Calculations with PET-OMAD-S in UPET gave the mean nearest-neighbour distance and density of 20 crystals of space group Cm. These values are collected in the table. The mean atomic mass was worked out from the formula. The calculations did not produce it.

| crystal | mean atomic mass (u) | mean nearest-neighbour distance (Å) | density (g/cm³) |
|---|---|---|---|
| Y2AlIn3N6 | 52.77 | 2.1867 | 6.97 |
| Si2GeSn | 61.88 | 2.4298 | 4.30 |
| Ge3SnSe4 | 81.56 | 2.6801 | 5.85 |
| Y2ScAl8InN12 | 30.06 | 1.9375 | 4.15 |
| Pd5Pt3Si4Ge4 | 95.01 | 2.4534 | 10.31 |
| ZnCdHgS3 | 79.09 | 2.3919 | 5.74 |
| Si4Ge2C | 38.52 | 2.1250 | 3.68 |
| AlGaIn4Sb2P4 | 76.95 | 2.4687 | 4.87 |
| Ge5Te2Se2S | 80.84 | 2.6511 | 5.77 |
| Zn2Al5Cu3 | 45.63 | 2.4800 | 5.22 |
| Co3Ni3Sn4TeS3 | 75.11 | 2.3092 | 7.78 |
| In3SbTe5Se | 118.32 | 2.8641 | 6.71 |
| Ge2Sn2C | 78.94 | 2.2530 | 6.12 |
| Ge7Sn3Pb2 | 106.58 | 2.5674 | 6.20 |
| NaZrTiBiO6 | 46.71 | 1.9636 | 4.87 |
| GaB5As3N3 | 32.55 | 1.7221 | 5.14 |
| Ge5Pb3 | 123.09 | 2.6156 | 7.34 |
| Ga3SbAs2 | 80.13 | 2.4825 | 5.41 |
| TaNb3Al8 | 56.29 | 2.6921 | 5.89 |
| Si2GeSn3N8 | 42.64 | 1.9164 | 6.44 |

For In3SbTe5Se, the mean nearest-neighbour distance is 2.8641 Å. No other crystal here reaches that. At the other end stands GaB5As3N3, with 1.7221 Å. Where the mean atomic mass is higher, the mean nearest-neighbour distance is mostly larger too. Pd5Pt3Si4Ge4 is an exception. Its mean atomic mass is higher than that of TaNb3Al8, 95.01 u against 56.29 u. Yet its mean nearest-neighbour distance is smaller, 2.4534 Å against 2.6921 Å.